# Survey of density, formation energy and volume per atom in crystals that contain calcium

For 11 crystals that contain calcium, the density, formation energy and volume per atom were calculated with SevenNet-0 in SevenNet. The results follow.

```
crystal             density (g/cm³)  formation energy (eV/atom)  volume per atom (Å³)
Sr2CaMgF8 (I4/mmm)             3.76                       −3.71                  14.4
Ca3PbF8 (Pm-3m)                4.46                       −3.51                  14.9
CaZrAl2O6 (Imm2)               4.57                       −3.10                  10.2
CaTa2SnO7 (Imma)               6.99                       −2.67                  13.7
Ca2ZrSnO6 (P4/mmm)             4.59                       −2.61                  14.0
CaHClO (P6_3mc)                2.33                       −2.20                  16.5
Ca2NF (R-3m)                   2.95                       −2.06                  15.9
CaGeS2 (R-3m)                  3.37                       −1.07                  21.8
CaSnS3 (P4mm)                  3.20                       −0.89                  26.4
CaCuSe2 (P4/mmm)               4.68                       −0.87                  23.2
Ca3PH3 (Pm-3m)                 1.61                       −0.56                  22.8
```

CaSnS3 shows the largest volume per atom of the set, 26.4 Å³, and CaZrAl2O6 the smallest, 10.2 Å³. Crystals with a larger volume per atom tend to have a higher formation energy as well. An exception is Sr2CaMgF8. With a larger volume per atom than CaZrAl2O6 (14.4 Å³ and 10.2 Å³), it has the lower formation energy (−3.71 eV/atom and −3.10 eV/atom). Averaged over the 4 crystals that contain oxygen, the volume per atom is 13.6 Å³. The remaining crystals average 19.9 Å³.